Computed shear modulus, volume per atom and bulk modulus for crystals of space group Amm2

Below are calculated values for 17 crystals of space group Amm2. The table gives the shear modulus, volume per atom and bulk modulus, computed with SevenNet-0 in SevenNet 0.13.0. Unlike the other columns, the mean atomic mass was not calculated. It is taken from the formula.

```
crystal       mean atomic mass (u)  shear modulus (GPa)  volume per atom (Å³)  bulk modulus (GPa)
BaCaLi2Zn2                    53.7                 6.78                25.981                  20
SiGe6Pb                       83.9                11.07                25.792                  47
Zr3HfS8                       59.1                19.37                20.697                 116
Ga3InSbAs3                    83.8                20.07                26.730                  48
KMgZn3AsO3                    42.5                23.21                17.956                  59
Li8GePbO8                     25.7                35.15                10.725                  67
Li4TaAlO6                     27.6                44.13                10.916                  82
Ti3Co2NiGe3                   59.8                46.05                13.826                 159
Zr2VRu3Si3                    69.0                46.06                15.342                 185
Fe3Co7                        58.0                54.03                10.988                 129
WMoSi3Ge                      72.8                54.94                14.107                 196
NbW4MoSi8Ge4                  80.0                57.23                14.526                 189
Sc4ZrHfO10                    38.1                58.25                13.839                 151
CoIr3Ru2                     139.6                59.47                13.861                 303
Sr2HfTiO6                     49.8                72.92                13.454                 131
BaSrHfTiO6                    54.7                74.07                13.873                 127
Al4SiSnO10                    25.9                87.24                10.393                 185
```

The bulk modulus is highest for CoIr3Ru2 (303 GPa) and lowest for BaCaLi2Zn2 (20 GPa). In general, a higher shear modulus goes with a higher bulk modulus.

An exception to the trend: BaSrHfTiO6 has a higher shear modulus than Zr2VRu3Si3 (74.07 GPa against 46.06 GPa), but a lower bulk modulus (127 GPa against 185 GPa). Of the crystals in the table, 3 contain lithium. They average 56 GPa in bulk modulus. The remaining crystals average 145 GPa.